Calculated values of the mean nearest-neighbour distance and density of states near the Fermi level are reported here for 18 crystals of four elements. All calculations used r2SCAN as implemented in VASP 6.6.1.

```
crystal,mean nearest-neighbour distance (Å),DOS within 0.2 eV of the Fermi level (states/eV per atom)
WMoSi3Ge (P4mm),2.591,0.085
KGaSeO (Pmm2),2.221,0.144
ZrTaNb2N4 (P-6m2),2.209,0.226
VW2Si5Ge (I4mm),2.577,0.251
ZnGa2GeO6 (P4/mmm),1.967,0.264
TiAlBi2O6 (R3),1.993,0.275
Hf2NbCN2 (Imm2),2.228,0.285
VWSi3Ge (Cm),2.581,0.313
HfTi2Nb2N5 (R3m),2.174,0.368
Nb2CrCN2 (Imm2),2.147,0.423
Ti4VCN4 (Immm),2.104,0.459
In2NiAgAu (P3m1),2.684,0.459
Ti4Ru2CN (P-3m1),2.240,0.468
Mn2FePd4Pt (Pmm2),2.664,0.502
Ca3Hf3Pb2C2 (P-4m2),2.510,0.518
TiMoCN (P4mm),2.123,0.544
SrLaNi2S6 (Fm-3m),2.469,0.594
Ti2Mo2CN (Imm2),2.035,0.746
```

Within this set, the density of states near the Fermi level shows no consistent dependence on the mean nearest-neighbour distance.